Point defects in crystals that contain oxygen: computed outward shift of the neighbours, gap between filled and empty levels and maximum shift of a host atom

The following outward shift of the neighbours, gap between filled and empty levels and maximum shift of a host atom of 16 point defects in crystals that contain oxygen were calculated with the unnamed code at the r2SCAN level.

| crystal | crystal structure | defect | mean outward shift of neighbours (Å) | gap between filled and empty levels (eV) | max. shift of a host atom (Å) |
|---|---|---|---|---|---|
| K2CO3 | C2/c | C vacancy, cell of 35 atoms | -0.3 | 3.230 | 0.63 |
| LaTaSi2O8 | I-4m2 | Si vacancy (site 2 of 2), cell of 47 atoms | -0.2 | 2.586 | 0.47 |
| Mg4Zn3O7 | C2/m | O vacancy (site 4 of 4), cell of 55 atoms | -0.1 | 2.490 | 0.44 |
| In2O3 | Pbca | In vacancy (site 1 of 2), cell of 39 atoms | 0.2 | 0.130 | 0.41 |
| Si3Sn9O16 | C222 | Sn vacancy (site 2 of 3), cell of 27 atoms | 0.1 | 0.000 | 0.35 |
| MgTiO3 | – | Mg-on-Ti antisite, sheet, cell of 30 atoms | 0.1 | 0.064 | 0.27 |
| MgAl2O4 | spinel | Al vacancy, cell of 27 atoms | 0.2 | 0.000 | 0.23 |
| Mg4ZnCdO6 | Pm | Mg vacancy (site 2 of 4), cell of 23 atoms | 0.1 | 0.000 | 0.18 |
| Mg2Al3GaO8 | R-3m | Al-on-Mg antisite, cell of 28 atoms | -0.1 | 0.000 | 0.18 |
| Y2ScAlO6 | R3 | Sc-on-Y antisite (site 2 of 2), cell of 40 atoms | -0.1 | 4.968 | 0.16 |
| KCrO2 | C2/m | K vacancy, cell of 31 atoms | 0.0 | 0.000 | 0.15 |
| Ba2TiSnO6 | Amm2 | Sn-on-Ti antisite, cell of 40 atoms | 0.1 | 2.927 | 0.14 |
| NaLiNb2O6 | R3 | Na-on-Li antisite, cell of 40 atoms | 0.1 | 3.659 | 0.13 |
| BaO | NiAs type | O vacancy, cell of 35 atoms | 0.1 | 0.432 | 0.09 |
| Mg2ZnO3 | P-3m1 | O vacancy (next to 6 Mg), cell of 23 atoms | 0.0 | 1.565 | 0.01 |
| ZrHf3O8 | P-4m2 | Zr-on-Hf antisite (site 2 of 2), cell of 48 atoms | 0.0 | 4.931 | 0.01 |

Knowing the outward shift of the neighbours of a crystal here says little about its maximum shift of a host atom.